### Table of Poisson's ratio and effective hole mass for crystals of space group I-42d

The following table summarises Poisson's ratio and effective hole mass for 12 crystals of space group I-42d. The values were computed in Quantum ESPRESSO at the PBEsol level.

```
crystal  Poisson's ratio  hole mass (mₑ)
Cd2GeO4             0.40             1.7
AgPN2               0.32             1.3
Al2CO               0.29             1.3
TiZnN2              0.35             0.9
TiCdN2              0.36             0.9
B2PN                0.15             0.8
BeGeN2              0.21             0.5
Al2TeC              0.26             0.4
ZnGeN2              0.27             0.4
B2SeC               0.15             0.3
Al2AsP              0.27             0.3
ZnGeP2              0.25             0.2
```

Of the crystals listed, Cd2GeO4 has the largest effective hole mass, at 1.7 mₑ, and ZnGeP2 the smallest, at 0.2 mₑ. The effective hole mass and the Poisson's ratio tend to rise together, with a larger effective hole mass usually accompanied by a higher Poisson's ratio. An exception is seen for B2PN and Al2AsP: B2PN has the larger effective hole mass of the two (0.8 mₑ against 0.3 mₑ), yet its Poisson's ratio is lower (0.15 against 0.27).